For 9 crystals of space group P4/nmm that contain fluorine, the minimum direct gaps were calculated at the PBE level using FLEUR. The results are collected in the following table. The crystal structures were relaxed beforehand with PBEsol. The mean atomic mass is not a result of the calculations. It follows directly from the chemical formula.

```json
[
  {"crystal": "BaAuTeF", "mean atomic mass (u)": 120.2, "minimum direct gap (eV)": 0.681},
  {"crystal": "BaAgTeF", "mean atomic mass (u)": 97.9, "minimum direct gap (eV)": 1.695},
  {"crystal": "BaIF", "mean atomic mass (u)": 94.4, "minimum direct gap (eV)": 3.869},
  {"crystal": "BaCuTeF", "mean atomic mass (u)": 86.9, "minimum direct gap (eV)": 0.896},
  {"crystal": "SrCdSbF", "mean atomic mass (u)": 85.2, "minimum direct gap (eV)": 0.773},
  {"crystal": "BaCdPF", "mean atomic mass (u)": 74.9, "minimum direct gap (eV)": 1.146},
  {"crystal": "LaOF", "mean atomic mass (u)": 58.0, "minimum direct gap (eV)": 4.772},
  {"crystal": "CaBrF", "mean atomic mass (u)": 46.3, "minimum direct gap (eV)": 5.167},
  {"crystal": "CaClF", "mean atomic mass (u)": 31.5, "minimum direct gap (eV)": 5.651}
]
```

The mean atomic mass and the minimum direct gap tend to run in opposite directions: where the mean atomic mass is higher, the minimum direct gap is usually smaller. An exception: BaAgTeF has a higher mean atomic mass than SrCdSbF (97.9 u and 85.2 u), but the minimum direct gap of BaAgTeF, 1.695 eV, is larger than that of SrCdSbF, 0.773 eV. The minimum direct gap ranges from 0.681 eV for BaAuTeF to 5.651 eV for CaClF.